This table collects calculated maximum gap near the Fermi level and maximum atomic spin moment for 9 point defects in crystals that contain oxygen, obtained with r2SCAN in VASP. These calculations start from structures relaxed with another method, PBEsol.

| crystal | crystal structure | defect | max. gap near the Fermi level (eV) | max. spin moment of an atom (μB) |
|---|---|---|---|---|
| CeO2 | fluorite | Cu interstitial, cell of 25 atoms | 1.31 | 0.15 |
| HfSiO4 | I4_1/amd | K-doped, cell of 48 atoms | 5.48 | 0.17 |
| ZrHfO4 | P-4m2 | 25% Bi | 3.43 | 0.18 |
| NaNO3 | R-3c | Ge-doped, cell of 30 atoms | 3.38 | 0.22 |
| Ca3SiO5 | R3m | N-doped, cell of 27 atoms | 3.63 | 0.48 |
| SiO2 | Ima2 | 12.5% N | 3.88 | 0.58 |
| ZrTi3O8 | Cm | Ti vacancy (site 3 of 3), cell of 35 atoms | 1.18 | 0.61 |
| CaSO4 | Cmcm | 16.7% Y | 6.45 | 0.63 |
| HfO2 | P4_2/mnm | C-doped, cell of 24 atoms | 1.19 | 0.74 |

No clear tendency links the maximum gap near the Fermi level of these crystals to their maximum atomic spin moment. The maximum gap near the Fermi level ranges from 1.18 eV for the Ti vacancy in ZrTi3O8 to 6.45 eV for CaSO4 with 16.7% Y.